# Band gap, mean nearest-neighbour distance and effective hole mass of crystals of three elements

For 10 crystals of three elements, band gap, mean nearest-neighbour distance and effective hole mass were calculated with PBEsol+D3(BJ) using SIESTA. The results are given below. Mean atomic mass is listed for reference. It is determined by the formula and not by the calculations.

| crystal | structure | band gap (eV) | mean atomic mass (u) | mean nearest-neighbour distance (Å) | hole mass (mₑ) |
|---|---|---|---|---|---|
| ZnCO3 | R-3c | 3.8 | 25.08 | 1.46 | 1.6 |
| Mg5ZnO6 | Cmmm | 2.9 | 23.57 | 2.10 | 0.8 |
| Li4SO | P-43m | 2.7 | 12.64 | 1.85 | 1.8 |
| Na5Li3Te4 | P-43m | 2.6 | 53.85 | 2.95 | 0.6 |
| Cd3Cl4F2 | I4/mmm | 2.5 | 57.45 | 2.33 | 0.8 |
| KMgP | P4/nmm | 2.0 | 31.46 | 2.82 | 0.7 |
| LiCuS | half-Heusler | 1.2 | 34.18 | 2.35 | 0.4 |
| ZnCd4Se5 | I-4m2 | 0.8 | 90.99 | 2.58 | 0.2 |
| ZnHgS2 | Cm | 0.7 | 82.52 | 2.39 | 0.3 |
| Ca4Bi2S | I4/mmm | 0.6 | 87.19 | 2.77 | 0.2 |

Crystals with a larger effective hole mass mostly have a smaller mean nearest-neighbour distance. Compare Na5Li3Te4 (effective hole mass 0.6 mₑ, mean nearest-neighbour distance 2.95 Å) with ZnCd4Se5 (effective hole mass 0.2 mₑ, mean nearest-neighbour distance 2.58 Å). Here the crystal with the larger effective hole mass has the larger mean nearest-neighbour distance. Of all entries, Na5Li3Te4 has the largest mean nearest-neighbour distance, 2.95 Å, and ZnCO3 the smallest, 1.46 Å.